Using UPET at the PET-OMat-S level, the density and mean nearest-neighbour distance were worked out for 12 crystals of space group Cc, as the table shows. No calculation was needed for the mean atomic mass, which followed from each formula.

| crystal | density (g/cm³) | mean nearest-neighbour distance (Å) | mean atomic mass (u) |
|---|---|---|---|
| P2Te2O9 | 4.239 | 1.6444 | 35 |
| SiC3 | 3.564 | 1.6614 | 16 |
| SiGeN2O | 3.653 | 1.7066 | 29 |
| BaLiB3S6 | 2.381 | 1.9916 | 34 |
| Na4FeO3 | 2.628 | 2.1144 | 24 |
| Ba2TiOF6 | 4.649 | 2.1866 | 45 |
| HfAu2S3 | 6.317 | 2.3412 | 111 |
| Al3AsP2 | 2.777 | 2.3983 | 36 |
| Ga3AsP2 | 4.397 | 2.3985 | 58 |
| In2S3 | 3.875 | 2.4614 | 65 |
| TaNb3P4 | 7.527 | 2.5428 | 73 |
| In3AsP2 | 4.849 | 2.5959 | 80 |

Crystals with a larger mean nearest-neighbour distance mostly had a higher mean atomic mass as well. A counterexample came from Na4FeO3 and P2Te2O9: with 2.1144 Å the mean nearest-neighbour distance of Na4FeO3 was larger than the 1.6444 Å of P2Te2O9, but its mean atomic mass of 24 u was lower than 35 u. Where only one element changed, moving down its group, the mean nearest-neighbour distance went up steadily: Al3AsP2 2.3983 Å, Ga3AsP2 2.3985 Å, In3AsP2 2.5959 Å. The mean nearest-neighbour distance ranged from 1.6444 Å for P2Te2O9 to 2.5959 Å for In3AsP2.

These results did not reveal which crystals could be made in practice. Some of them existed only on paper.